## Calculated density, elastic constant C11 and volume per atom for crystals of three elements

We calculated the density, elastic constant C11 and volume per atom of 10 crystals of three elements with PET-OMat-S, using UPET. The results are shown in the table below. The column with the mean atomic mass is different from the others, because it depends only on the formula and not on any calculation.

```
crystal	structure	density (g/cm³)	C11 (GPa)	mean atomic mass (u)	volume per atom (Å³)
TiAlN2	P4/mmm	4.654	480	25.72	9.175
AlFe3C	Pm-3m	6.583	449	41.31	10.420
PdWGe	P-62m	12.990	283	120.96	15.463
VFeNi6	Fm-3m	8.560	276	57.37	11.129
Al3Ni4Cu	P4/mmm	6.679	195	47.41	11.787
Ti3TlN	Pm-3m	8.031	187	72.40	14.970
VMnAs2	P-3m1	6.697	133	63.93	15.852
MgAgP	P-62m	5.093	118	54.38	17.730
Ga2Ag3Au3	P-6m2	12.415	110	131.75	17.620
Ga4InBi5	R3m	6.796	60	143.86	35.151
```

Comparing any two crystals in the table, the one with the larger volume per atom will usually have the lower elastic constant C11. This is a general pattern rather than a rule without exceptions. PdWGe does not follow this pattern. Its volume per atom of 15.463 Å³ is larger than the 11.787 Å³ of Al3Ni4Cu, yet its elastic constant C11, 283 GPa, is higher than that of Al3Ni4Cu (195 GPa).